In this table, 17 films that contain gold appear with their surface energy and work function. None of the numbers were measured. All were calculated with PBE in VASP.

```
crystal	crystal structure	film	surface energy (J/m²)	work function (eV)
KEuAl2Au2(010)	Cm	9.7 Å	0.6	3.18
Zr2Au(100)	I4/mmm	6.6 Å	1.6	3.54
YAuGe(11-20)	P6_3mc	9.0 Å	1.2	3.84
CuAuSn8(010)	C222	18.3 Å	0.3	3.99
AuSn4(110)	Ccce	8.7 Å	0.4	4.10
In4AuPt(11-20)	R-3m	7.0 Å	0.6	4.22
CuAuGe2(10-10)	P-3m1	3.4 Å	0.5	4.52
Cu2AuSn(100)	Ama2	8.9 Å	0.7	4.54
AuGe2SbTe5(11-20)	P3m1	8.5 Å	0.2	4.60
CdAu3(111)	Cu3Au type	4.9 Å	0.6	4.62
Ag3Au(0001)	P6_3/mmc	7.2 Å	0.7	4.62
InAu3(100)	Pmmn	4.8 Å	0.6	4.67
Cu5Au(001)	P2/m	19.3 Å	1.4	4.75
CoAuSi2(110)	Pmc2_1	9.0 Å	1.1	4.85
CuAu4(10-11)	R-3m	10.1 Å	0.9	5.00
Li2NiAuO4(100)	I-4m2	8.6 Å	0.1	5.06
CoAu(110)	P4/mmm	3.9 Å	1.2	5.07
```

No clear connection between work function and surface energy can be seen in these data. With work function values of 5.06 eV and 5.07 eV, Li2NiAuO4(100) and CoAu(110) are almost alike in this respect. Their surface energy, however, differs clearly, at 0.1 J/m² and 1.2 J/m². The highest surface energy in the table belongs to Zr2Au(100), at 1.6 J/m², and the lowest to Li2NiAuO4(100), at 0.1 J/m².